## Computed minimum direct gaps for crystals of space group P3_221

The minimum direct gaps in this table rest on calculations with r2SCAN+D3(BJ) in VASP 6.6.1 and cover 6 crystals of space group P3_221. Unlike the other columns, the mean atomic mass follows directly from the formula, not from the calculations.

```
crystal  minimum direct gap (eV)  mean atomic mass (u)
SiO2                       6.947                    20
O                          4.256                    16
HgS                        1.719                   116
HgO                        1.553                   108
HgSe                       1.090                   140
HgTe                       0.938                   164
```

At 6.947 eV, the minimum direct gap of SiO2 is the largest in the table. The smallest minimum direct gap belongs to HgTe, with 0.938 eV. As a rule, the mean atomic mass is lower where the minimum direct gap is larger, with some exceptions.

Compared with O, SiO2 has a larger minimum direct gap (6.947 eV against 4.256 eV) and still a mean atomic mass that is higher (20 u against 16 u). The minimum direct gap neither rises nor falls all the way along HgO 1.553 eV, HgS 1.719 eV, HgSe 1.090 eV, HgTe 0.938 eV, where a single element descends its group. Averaged over the 3 crystals that contain oxygen, the minimum direct gap is 4.252 eV. The remaining crystals average 1.249 eV.